### Computed minimum optical phonon frequency and formation energy for crystals that contain boron

These are calculated values, not measured ones: minimum optical phonon frequency and formation energy for 9 crystals that contain boron, computed with MACE-MPA-0 using MACE 0.3.16. The mean atomic mass is given by the composition, so it does not come out of the calculations.

| crystal | structure | mean atomic mass (u) | min. optical phonon at Γ (cm⁻¹) | formation energy (eV/atom) |
|---|---|---|---|---|
| Sc2BN3 | P-3m1 | 23.8 | −528 | −0.817 |
| Zn6B2C3O3 | Pmm2 | 35.6 | −222 | −0.114 |
| ScIn2B3N6 | P31m | 32.6 | −167 | −0.220 |
| B6Sb2P3N | P3m1 | 34.6 | −163 | 0.164 |
| FeBC | P-6m2 | 26.2 | −146 | 0.229 |
| TaReB | Fmmm | 126.0 | −108 | −0.457 |
| InB4Sb5 | R3m | 76.7 | 31 | 0.347 |
| Co21Pt2B6 | Fm-3m | 58.4 | 66 | −0.158 |
| B2SbP | P-4m2 | 43.6 | 152 | 0.120 |

B2SbP has the highest minimum optical phonon frequency in the table at 152 cm⁻¹, and Sc2BN3 the lowest minimum optical phonon frequency at −528 cm⁻¹. There is a tendency for the mean atomic mass to be higher where the minimum optical phonon frequency is higher. FeBC and Zn6B2C3O3 go against this: the minimum optical phonon frequency of FeBC is higher (−146 cm⁻¹ against −222 cm⁻¹), yet its mean atomic mass is lower (26.2 u against 35.6 u). Negative entries in this table are imaginary frequencies written with a minus sign. Their presence shows that the structure is not stable as given.